Crystals of space group C2 that contain selenium: band gap and mean nearest-neighbour distance

In the table, 17 crystals of space group C2 that contain selenium are given with their band gap and mean nearest-neighbour distance, which were obtained from PBEsol calculations in GPAW 26.7.0. Unlike the other columns, the mean atomic mass follows directly from the formula.

<table>
<tr><th>crystal</th><th>band gap (eV)</th><th>mean atomic mass (u)</th><th>mean nearest-neighbour distance (Å)</th></tr>
<tr><td>Al2Cu2SeS3</td><td>1.5</td><td>45</td><td>2.289</td></tr>
<tr><td>Al2In2SeS5</td><td>1.2</td><td>52</td><td>2.455</td></tr>
<tr><td>Li2In2SeS3</td><td>2.0</td><td>52</td><td>2.451</td></tr>
<tr><td>GeSeS</td><td>1.6</td><td>61</td><td>2.294</td></tr>
<tr><td>Li2Ga2TeSe3</td><td>1.9</td><td>65</td><td>2.475</td></tr>
<tr><td>Ga2Cu2Se3S</td><td>0.3</td><td>67</td><td>2.327</td></tr>
<tr><td>Zn2Al3InSe8</td><td>1.7</td><td>68</td><td>2.429</td></tr>
<tr><td>ZnHgSiSe2S2</td><td>1.0</td><td>74</td><td>2.287</td></tr>
<tr><td>Al2Ag2TeSe3</td><td>1.0</td><td>79</td><td>2.485</td></tr>
<tr><td>HfSnSe2S2</td><td>1.0</td><td>87</td><td>2.439</td></tr>
<tr><td>Cd2Cu3AgSn2Se8</td><td>0.0</td><td>87</td><td>2.458</td></tr>
<tr><td>Cd2CuAg3Sn2Se8</td><td>0.0</td><td>93</td><td>2.525</td></tr>
<tr><td>In2Ag2TeSe3</td><td>0.0</td><td>101</td><td>2.624</td></tr>
<tr><td>GaIn3Te2Se2</td><td>0.0</td><td>103</td><td>2.734</td></tr>
<tr><td>In2Ag2Te3Se</td><td>0.0</td><td>113</td><td>2.666</td></tr>
<tr><td>Sn2Pb4TeSeS4</td><td>0.0</td><td>117</td><td>2.911</td></tr>
<tr><td>CdHg2Se3</td><td>0.6</td><td>125</td><td>2.555</td></tr>
</table>

In general, the mean nearest-neighbour distance is larger where the mean atomic mass is higher. ZnHgSiSe2S2 and Al2In2SeS5 go against this. Although the mean atomic mass of ZnHgSiSe2S2 (74 u) is higher than that of Al2In2SeS5 (52 u), a smaller mean nearest-neighbour distance is obtained for ZnHgSiSe2S2: 2.287 Å against 2.455 Å. The mean nearest-neighbour distance of Sn2Pb4TeSeS4, 2.911 Å, is the largest value in the table. At the other end, 2.287 Å is obtained for ZnHgSiSe2S2.